The table lists the density and volume per atom of 10 crystals that contain potassium, calculated with PET-MAD-S 1.6 in UPET. The mean atomic mass column derives from the formula of each crystal, not from the calculations.

```json
[
  {"crystal": "KGeI3", "structure": "R3m", "mean atomic mass (u)": 98.49, "density (g/cm³)": 3.72, "volume per atom (Å³)": 44.0},
  {"crystal": "KBr", "structure": "rock salt", "mean atomic mass (u)": 59.50, "density (g/cm³)": 2.73, "volume per atom (Å³)": 36.1},
  {"crystal": "KYTe2", "structure": "R-3m", "mean atomic mass (u)": 95.80, "density (g/cm³)": 4.47, "volume per atom (Å³)": 35.6},
  {"crystal": "KHg2", "structure": "Imma", "mean atomic mass (u)": 146.76, "density (g/cm³)": 7.69, "volume per atom (Å³)": 31.7},
  {"crystal": "K2CdSiSe4", "structure": "I-4", "mean atomic mass (u)": 66.82, "density (g/cm³)": 3.72, "volume per atom (Å³)": 29.8},
  {"crystal": "KTaS3", "structure": "R3m", "mean atomic mass (u)": 63.25, "density (g/cm³)": 4.55, "volume per atom (Å³)": 23.1},
  {"crystal": "KTa2AgS6", "structure": "Cmmm", "mean atomic mass (u)": 70.12, "density (g/cm³)": 5.49, "volume per atom (Å³)": 21.2},
  {"crystal": "K2HF", "structure": "P4/mmm", "mean atomic mass (u)": 24.55, "density (g/cm³)": 2.03, "volume per atom (Å³)": 20.1},
  {"crystal": "CsKPtF6", "structure": "F-43m", "mean atomic mass (u)": 53.45, "density (g/cm³)": 4.83, "volume per atom (Å³)": 18.4},
  {"crystal": "KNbO3", "structure": "R3m", "mean atomic mass (u)": 36.00, "density (g/cm³)": 4.57, "volume per atom (Å³)": 13.1}
]
```

- The table shows a tendency for the volume per atom to increase along with the mean atomic mass.
- KTa2AgS6 departs from this tendency: its mean atomic mass is higher than that of KBr (70.12 u against 59.50 u), yet its volume per atom is smaller (21.2 Å³ against 36.1 Å³).
- The largest volume per atom belongs to KGeI3 (44.0 Å³), the smallest to KNbO3 (13.1 Å³).